Calculated mean nearest-neighbour distance, elastic constant C33 and density for crystals of space group I-42d

This table lists the mean nearest-neighbour distance, elastic constant C33 and density of 10 crystals of space group I-42d. We calculate all values with MACE-MPA-0 in MACE 0.3.16.

```
crystal  mean nearest-neighbour distance (Å)  C33 (GPa)  density (g/cm³)
B2SeC                                   1.79        344              4.6
Al2CO                                   1.94        280              3.0
GaAgO2                                  2.01         96              6.1
Si2SnC                                  2.12         92              4.5
In2AsP                                  2.61         82              5.0
CuSnAs2                                 2.46         79              5.6
ZnSnSb2                                 2.71         63              5.5
ZnCdTe2                                 2.74         50              5.4
ZrS2                                    2.44         32              2.8
GeSe2                                   2.40         32              4.4
```

In most cases, a crystal whose mean nearest-neighbour distance is larger has a lower elastic constant C33. Compare In2AsP with GeSe2: In2AsP has a larger mean nearest-neighbour distance (2.61 Å against 2.40 Å), and still its elastic constant C33 is higher (82 GPa against 32 GPa).